# Data set of density, net spin moment per atom and density of states near the Fermi level for crystals of two elements

Each row of the table is one of 16 crystals of two elements, and the columns give the density, net spin moment per atom and density of states near the Fermi level. All values come from calculations with WC, run in SIESTA 5.4.2.

| crystal | density (g/cm³) | net moment per atom (μB) | DOS within 0.2 eV of the Fermi level (states/eV per atom) |
|---|---|---|---|
| FePt3 (Cu3Au type) | 18.41 | 1.080 | 1.1 |
| CoW (CsCl type) | 15.23 | 0.848 | 1.8 |
| HfCo (CsCl type) | 13.17 | 0.219 | 1.1 |
| TiAu (CsCl type) | 12.11 | 0.445 | 1.2 |
| Fe3Au (Cu3Au type) | 11.65 | 2.018 | 1.0 |
| NiPd (R-3m) | 10.71 | 0.527 | 1.6 |
| CoAg (P4/mmm) | 9.97 | 0.900 | 1.1 |
| CoCu3 (Imm2) | 9.32 | 0.346 | 0.8 |
| FeNi (P4/mmm) | 8.78 | 1.632 | 0.6 |
| FeCu (P4/mmm) | 8.71 | 1.272 | 0.6 |
| FeCo (Cmme) | 8.67 | 2.142 | 1.0 |
| TiAg (CsCl type) | 7.62 | 0.520 | 0.9 |
| CoSi (P4/mmm) | 6.86 | 0.228 | 0.6 |
| AlCo (R-3m) | 5.94 | 0.326 | 0.9 |
| Cu2F3 (R-3c) | 5.27 | 0.196 | 0.9 |
| CrO2 (P4_2/mnm) | 4.99 | 0.667 | 0.2 |

FeCo has the largest net spin moment per atom in this set, 2.142 μB, while Cu2F3 has the smallest, 0.196 μB. The net spin moment per atom does not follow the density in any clear way here. The 5 crystals that contain iron have a mean net spin moment per atom of 1.629 μB, and the others one of 0.475 μB. FeCu and FeCo are a useful pair to compare. Their density is nearly equal, 8.71 g/cm³ and 8.67 g/cm³, while the net spin moment per atom differs clearly, 1.272 μB and 2.142 μB.